For each of 12 crystals of space group Pm, the density, density of states near the Fermi level and volume per atom were calculated with PBEsol using VASP and are given in the table below.

| crystal | density (g/cm³) | DOS within 0.2 eV of the Fermi level (states/eV per atom) | volume per atom (Å³) |
|---|---|---|---|
| V3PtSi4 | 7.2 | 0.878 | 13.205 |
| Co5Pd3 | 10.5 | 0.876 | 12.149 |
| CoNi3Cu2Sn2 | 9.8 | 0.708 | 12.761 |
| Ti2CoNiPd2Si2 | 7.6 | 0.676 | 13.227 |
| Ti3Co2Pt2Si | 10.2 | 0.587 | 13.776 |
| Zr2Ni2Si3Ge | 6.3 | 0.559 | 15.039 |
| ZrTa3Si4 | 10.0 | 0.491 | 15.532 |
| BaCaSb4 | 6.0 | 0.275 | 30.823 |
| ZrHf2TiSi4 | 7.7 | 0.262 | 16.343 |
| AlIn3As2N2 | 6.0 | 0.124 | 18.896 |
| GaInAsN | 6.0 | 0.108 | 18.817 |
| Ge5Sn3 | 5.5 | 0.066 | 27.026 |

The extremes of density are 10.5 g/cm³ for Co5Pd3 and 5.5 g/cm³ for Ge5Sn3. Most crystals with a higher density show a smaller volume per atom. The tendency does not hold for ZrTa3Si4 and V3PtSi4. Although ZrTa3Si4 has the higher density, 10.0 g/cm³ against 7.2 g/cm³, its volume per atom of 15.532 Å³ is larger than the 13.205 Å³ of V3PtSi4. The larger volume per atom of ZrTa3Si4 would lower its density. Its mean atomic mass of 93 u, against 58 u for V3PtSi4, raises it by more. Density being mean atomic mass divided by volume per atom, ZrTa3Si4 ends up the denser crystal. For the 4 crystals that contain cobalt, the mean density is 9.5 g/cm³, compared with 6.8 g/cm³ for the others.